Point defects in crystals that contain zirconium: maximum shift of a host atom, outward shift of the neighbours and defect formation energy

The table below lists maximum shift of a host atom, outward shift of the neighbours and defect formation energy for 11 point defects in crystals that contain zirconium. All values were calculated with PET-OMAD-S in UPET.

```
crystal     crystal structure                                                     defect  max. shift of a host atom (Å)  mean outward shift of neighbours (Å)  defect formation energy (eV)
ZrAl3                  I4/mmm                 Al vacancy (site 2 of 3), cell of 31 atoms                          0.083                                 -0.02                         2.086
Zr3TiN4                 Pm-3m                        Zr-on-Ti antisite, cell of 32 atoms                          0.060                                  0.06                        -0.422
ZrTi2Pb3O9               Cmm2                        Zr-on-Ti antisite, cell of 30 atoms                          0.154                                  0.11                        -0.548
ZrTi5N6                 P-3m1                  N vacancy (site 1 of 3), cell of 47 atoms                          0.071                                  0.05                         2.984
BaSrZrNbO6              F-43m                        Zr-on-Sr antisite, cell of 40 atoms                          0.047                                 -0.05                         5.739
Zr2Hf2C3N                R-3m  N-on-C antisite (next to 3 Hf and 3 Zr), cell of 32 atoms                          0.027                                  0.01                        -2.166
Zr4TiC5                  C2/m        C vacancy (next to 1 Ti and 5 Zr), cell of 29 atoms                          0.170                                  0.10                         0.953
ZrHfN                  Pmn2_1                               Hf vacancy, cell of 23 atoms                          0.175                                  0.15                         3.610
Zr2Hf2CN3                R-3m                               Hf vacancy, cell of 31 atoms                          0.108                                  0.10                         3.093
ZrTi2N3                 P-3m1                 N vacancy (next to 6 Ti), cell of 23 atoms                          0.078                                  0.08                         2.822
ZrHf5C6                  C2/m        C vacancy (next to 4 Hf and 2 Zr), cell of 23 atoms                          0.077                                  0.07                         1.492
```

Crystals with a larger maximum shift of a host atom mostly have a larger outward shift of the neighbours as well. It is a tendency, not a strict rule. The Al vacancy in ZrAl3 is one case that doesn't fit. Its maximum shift of a host atom of 0.083 Å is larger than the 0.060 Å of the Zr-on-Ti antisite in Zr3TiN4. Its outward shift of the neighbours of -0.02 Å is smaller than the 0.06 Å of the Zr-on-Ti antisite in Zr3TiN4. The Hf vacancy in ZrHfN comes out with the largest outward shift of the neighbours, 0.15 Å. At the other end is the Zr-on-Sr antisite in BaSrZrNbO6, with -0.05 Å. The defects are neutral. Their energies are for atoms exchanged with the pure elements.